For 10 crystals of space group P2 that contain oxygen, the formation energy and lattice parameter a listed in the table are results of calculations carried out with VASP 6.6.1 at the r2SCAN level.

| crystal | formation energy (eV/atom) | a (Å) |
|---|---|---|
| MgCdMo2O8 | −2.2293 | 4.86 |
| YScTa2O8 | −3.5358 | 4.97 |
| TaAl2BiO8 | −2.5722 | 4.60 |
| HfTiSi2O8 | −3.1284 | 5.21 |
| LuYTaNbO8 | −3.5370 | 5.09 |
| AlCuMo2O8 | −2.1825 | 4.54 |
| ZrHf2NbO8 | −3.5210 | 5.65 |
| ZrHf2TiO8 | −3.7133 | 5.56 |
| TaVAl2O8 | −3.0351 | 4.43 |
| TaNbIn2O8 | −2.6072 | 4.85 |

Of the crystals in the table, ZrHf2NbO8 has the largest lattice parameter a, at 5.65 Å, while TaVAl2O8 has the smallest, at 4.43 Å. The data suggest that the formation energy is generally lower in crystals whose lattice parameter a is larger. One departure from the trend concerns MgCdMo2O8 and TaVAl2O8. Although the lattice parameter a of MgCdMo2O8 is larger, at 4.86 Å compared with 4.43 Å, its formation energy is higher, −2.2293 eV/atom against −3.0351 eV/atom. A similar exception appears for HfTiSi2O8 and YScTa2O8. Here HfTiSi2O8 shows the larger lattice parameter a (5.21 Å versus 4.97 Å), and yet the formation energy of HfTiSi2O8, −3.1284 eV/atom, is higher than the −3.5358 eV/atom obtained for YScTa2O8.